Lattice parameters a of crystals of space group P-43m that contain gold

For 13 crystals of space group P-43m that contain gold, lattice parameters a were calculated with PBEsol, using VASP. The results are tabulated below. Mean atomic mass is not a calculated result. It follows from the formula.

| crystal | mean atomic mass (u) | a (Å) |
|---|---|---|
| Mg4Ag3AuSb4 | 92.07 | 6.47 |
| Al5Ga3Au4 | 94.33 | 6.01 |
| Cu7Ag4AuSn4 | 96.76 | 6.32 |
| YScGaAu | 100.14 | 6.89 |
| Al3Ga5Au4 | 101.45 | 6.03 |
| MnInNiAu | 106.36 | 6.27 |
| Mg4AgAu3Sb4 | 106.92 | 6.46 |
| LiAuSb | 108.56 | 6.39 |
| TaAu3S4 | 112.51 | 5.86 |
| NbAu3Se4 | 124.96 | 5.99 |
| Au4PF | 139.64 | 5.08 |
| Au4BrN | 146.97 | 5.10 |
| Au4AsF | 146.97 | 5.20 |

The largest lattice parameter a in the table belongs to YScGaAu (6.89 Å), the smallest to Au4PF (5.08 Å). A larger lattice parameter a generally goes with a lower mean atomic mass, though not in every case. The tendency does not hold for Mg4AgAu3Sb4 and Al5Ga3Au4. Despite a larger lattice parameter a (6.46 Å against 6.01 Å), Mg4AgAu3Sb4 has a higher mean atomic mass, 106.92 u against 94.33 u. The 3 crystals that contain antimony have a mean lattice parameter a of 6.44 Å. The others average 5.88 Å.